For 6 crystals that contain strontium, the table gives the Poisson's ratio, formation energy and effective hole mass as calculated with r2SCAN+D3(BJ) in VASP. The mean atomic mass follows from the formula and is not a calculated result.

```
crystal,mean atomic mass (u),Poisson's ratio,formation energy (eV/atom),hole mass (mₑ)
SrCaH4 (P4/mmm),22.0,0.2119,-0.653,0.3
SrS (rock salt),59.8,0.2272,-2.553,0.6
Sr4SeS3 (Pm-3m),65.7,0.2270,-2.505,0.5
Sr4Se3S (Pm-3m),77.4,0.2271,-2.434,0.5
SrSe (rock salt),83.3,0.2280,-2.409,0.5
BaSrTl4O4 (P2/m),110.6,0.3025,-1.624,0.6
```

The Poisson's ratio ranges from 0.2119 for SrCaH4 to 0.3025 for BaSrTl4O4. Crystals with a higher mean atomic mass tend to have a higher Poisson's ratio. One exception is Sr4SeS3, whose mean atomic mass (65.7 u) is higher than that of SrS (59.8 u) while its Poisson's ratio (0.2270) is lower than that of SrS (0.2272).